### Formation energy, Debye temperature, Poisson's ratio and shear modulus of crystals that contain iron

This data set holds 9 crystals that contain iron with their formation energy, Debye temperature, Poisson's ratio and shear modulus, all calculated with MACE-MPA-0 using MACE.

```
crystal             formation energy (eV/atom)  elastic Debye temperature (K)  Poisson's ratio  shear modulus (GPa)
Ga3Fe3N4Cl4 (Imm2)                      −0.260                         296.02             0.38                21.37
Fe3Ni2 (Immm)                            0.011                         417.37             0.32                65.71
ScHf5FeSb2 (Amm2)                       −0.424                         246.45             0.31                45.47
Fe2CoNi2Pt3 (Pmmm)                      −0.175                         379.23             0.30                99.59
FeNi2Pt (Pmm2)                          −0.152                         401.96             0.30                96.10
MnFeNiPt (P4/mmm)                       −0.159                         394.25             0.29                90.04
MnFeCoNi2 (Pc)                           0.004                         470.74             0.27                85.62
MnFeCoNi (P2/m)                          0.042                         485.70             0.24                91.64
MnFe2 (I4/mmm)                           0.078                         419.69             0.22                67.45
```

- The formation energy was highest for MnFe2 and lowest for ScHf5FeSb2, with values of 0.078 eV/atom and −0.424 eV/atom.
- Where the Debye temperature was higher, the formation energy was mostly higher too.
- An example that did not follow was MnFeCoNi2 against Fe3Ni2. The Debye temperature was 470.74 K for MnFeCoNi2 and 417.37 K for Fe3Ni2, yet the formation energy of MnFeCoNi2 (0.004 eV/atom) was lower than that of Fe3Ni2 (0.011 eV/atom).
- Averaged over the 4 crystals that contain manganese, the formation energy was −0.009 eV/atom. For the remaining crystals the mean was −0.200 eV/atom.